We calculate the band gaps of 9 crystals of space group C2/m with vdW-DF, running SIESTA, and collect the results in this table. Before these calculations, we relax all crystal structures with PBEsol. Unlike the other columns, the mean atomic mass follows from the formula rather than from the calculations.

| crystal | mean atomic mass (u) | band gap (eV) |
|---|---|---|
| Pb5Te2Se3 | 152.81 | 0.63 |
| CoNi6 | 58.73 | 0.00 |
| Cs2CrFeCl6 | 58.64 | 0.00 |
| CsCrCl3 | 58.25 | 0.24 |
| TaNbO5 | 50.55 | 1.81 |
| ScInN2 | 46.95 | 1.27 |
| YScN2 | 40.47 | 0.15 |
| NaVO2 | 26.48 | 0.00 |
| Li2FeO3 | 19.62 | 0.00 |

Knowing the band gap of a crystal here tells little about its mean atomic mass.